## Bulk modulus, Fermi velocity and density of states near the Fermi level for crystals that contain nickel

Set: 6 crystals that contain nickel. Quantities: bulk modulus, Fermi velocity and density of states near the Fermi level. Source: vdW-DF-C09 calculations in SIESTA 5.4.2.

```
crystal             bulk modulus (GPa)  mean Fermi velocity (×10⁵ m/s)  DOS within 0.2 eV of the Fermi level (states/eV per atom)
Ni2CN (P4/mmm)                     292                            3.40                                                      0.784
FeNi3 (Cu3Au type)                 223                            2.96                                                      0.745
FeNiPd2 (P2/m)                     211                            2.98                                                      0.988
NiRuBi2 (P-3m1)                    114                            4.90                                                      0.701
NiAuBi2 (P-3m1)                     94                            6.01                                                      0.483
ZnNiBi2 (P-3m1)                     80                            6.48                                                      0.420
```

In most cases, where the Fermi velocity is higher, the bulk modulus is lower. The trend fails for Ni2CN against FeNi3. Fermi velocity: 3.40 ×10⁵ m/s and 2.96 ×10⁵ m/s. Bulk modulus: 292 GPa and 223 GPa. The bulk modulus of Ni2CN is higher despite the higher Fermi velocity. The bulk modulus is highest for Ni2CN and lowest for ZnNiBi2. The two values are 292 GPa and 80 GPa.